Here 13 point defects in crystals that contain vanadium are set side by side by their change in volume per atom and distance to the site's neighbours. Every value was computed with r2SCAN using GPAW.

| crystal | crystal structure | defect | change in volume (%) | mean distance to neighbours (Å) |
|---|---|---|---|---|
| Ta3VO10 | Amm2 | 10% N | 3.5 | 1.98 |
| TaVN2 | Cm | 16.7% C | 0.8 | 2.09 |
| VCrWN3 | P3m1 | 16.7% C | 0.2 | 2.10 |
| VCrSiC | R3m | 25% Ta | 3.0 | 2.15 |
| Nb2VN3 | P-6m2 | 25% Ta | 0.0 | 2.20 |
| TaNbVC3 | P3m1 | Hf-doped, cell of 24 atoms | 3.0 | 2.23 |
| VWN2 | Pmm2 | 25% Sn | 3.3 | 2.27 |
| Mg2VO4 | spinel | 12.5% Cl | 9.2 | 2.28 |
| HfTiVN3 | P3m1 | 16.7% O | 1.1 | 2.30 |
| VN | NiAs type | 25% S | 12.4 | 2.35 |
| VCu3Se4 | P-43m | 6.25% As | 0.1 | 2.37 |
| Mg2VBr6 | P-31m | 16.7% Se | -1.9 | 2.55 |
| V3Sn | Pm-3n | 25% Pb | 0.9 | 2.81 |

The change in volume per atom spans a range from -1.9 % for Mg2VBr6 with 16.7% Se up to 12.4 % for VN with 25% S. No consistent relation between the distance to the site's neighbours and the change in volume per atom emerges from these values.